Computed band gaps of crystals of space group Cmm2

We calculated the band gaps of 13 crystals of space group Cmm2 with HSE06@PBE in GPAW 26.7.0, and the table collects the results. The structures used here had first been relaxed with r2SCAN. Unlike the other columns, the mean atomic mass comes directly from the formula, not from the calculations.

```
crystal        mean atomic mass (u)  band gap (eV)
Hf2SiGeO8                      48.8            4.7
Mg2TaSb3O12                    43.7            3.8
ZrGeSn2O8                      44.1            3.6
HfGeSn2O8                      51.4            3.6
Mg3Zn2BeCd2S8                  43.4            3.4
SiGeSn2O8                      38.8            3.4
Mg3Zn3Cd2S8                    46.9            3.2
Ta2MoO8                        53.3            2.9
Mg2BiSb3O12                    45.3            2.3
Zn3CdTe2Se2                    90.2            1.6
TaAu3Te2S2                    136.4            1.4
Zn2CdHgTe2Se2                 107.1            0.9
Zn2CdSnTe2Se2                  96.9            0.9
```

A higher mean atomic mass tends to go with a smaller band gap in this table. The tendency does not hold for Hf2SiGeO8 and Mg3Zn2BeCd2S8. Although Hf2SiGeO8 has the higher mean atomic mass, 48.8 u compared with 43.4 u, its band gap of 4.7 eV is larger than the 3.4 eV of Mg3Zn2BeCd2S8. Of the crystals listed, 4 contain tellurium. Their mean band gap is 1.2 eV, compared with 3.4 eV for the others.